## Point defects in crystals that contain nickel and their outward shift of the neighbours and density of states near the Fermi level

Calculations with PBE in VASP provided the outward shift of the neighbours and density of states near the Fermi level for the 18 point defects in crystals that contain nickel in the following table.

| crystal | crystal structure | defect | mean outward shift of neighbours (Å) | DOS within 0.4 eV of the Fermi level (states/eV per atom) |
|---|---|---|---|---|
| Ni2Pd | CdI2 type | Pd-on-Ni antisite, cell of 27 atoms | 0.04 | 1.47 |
| Ni2Pt | CdI2 type | Ni vacancy, cell of 26 atoms | -0.02 | 1.45 |
| FeNi6Pt | P4/mmm | Fe vacancy, cell of 31 atoms | -0.02 | 1.29 |
| InNi3 | Cu3Au type | Ni vacancy, cell of 31 atoms | 0.00 | 1.02 |
| Fe3Co2Ni | Cmmm | Fe-on-Co antisite, cell of 24 atoms | 0.00 | 0.92 |
| LuNi4Sn | F-43m | Lu vacancy, cell of 23 atoms | -0.08 | 0.91 |
| MnNi | CsCl type | Mn vacancy, cell of 31 atoms | -0.01 | 0.65 |
| AlNiCu | P3m1 | Cu vacancy, cell of 26 atoms | -0.01 | 0.61 |
| ZnNi | P4/mmm | Ni-on-Zn antisite, +3% biaxial strain in the (001) plane, cell of 32 atoms | -0.02 | 0.52 |
| FeNiSi4 | R-3m | Si vacancy (4-fold site), cell of 23 atoms | 0.01 | 0.51 |
| NiPd2IrGe2 | P-4m2 | Ir-on-Ni antisite, cell of 24 atoms | 0.05 | 0.47 |
| NiPtSi | half-Heusler | Ni vacancy, cell of 23 atoms | -0.04 | 0.44 |
| Al3Ni2 | P-3m1 | Al vacancy (11-fold site), cell of 29 atoms | -0.04 | 0.37 |
| Al3NiRu | I4mm | Ru-on-Ni antisite, cell of 25 atoms | 0.00 | 0.32 |
| Al3NiAg2 | P4/mmm | Ag-on-Ni antisite, cell of 24 atoms | 0.11 | 0.30 |
| Co3NiSi8 | Pm-3m | Co vacancy, cell of 23 atoms | -0.04 | 0.28 |
| NiRuSi4 | P4/mmm | Si-on-Ni antisite, cell of 24 atoms | 0.12 | 0.28 |
| CoNiSi4 | R-3m | Si-on-Ni antisite, cell of 24 atoms | 0.09 | 0.28 |

Among these crystals, the largest outward shift of the neighbours belongs to the Si-on-Ni antisite in NiRuSi4, at 0.12 Å, and the smallest to the Lu vacancy in LuNi4Sn, at -0.08 Å. No clear connection between density of states near the Fermi level and outward shift of the neighbours appears in these data.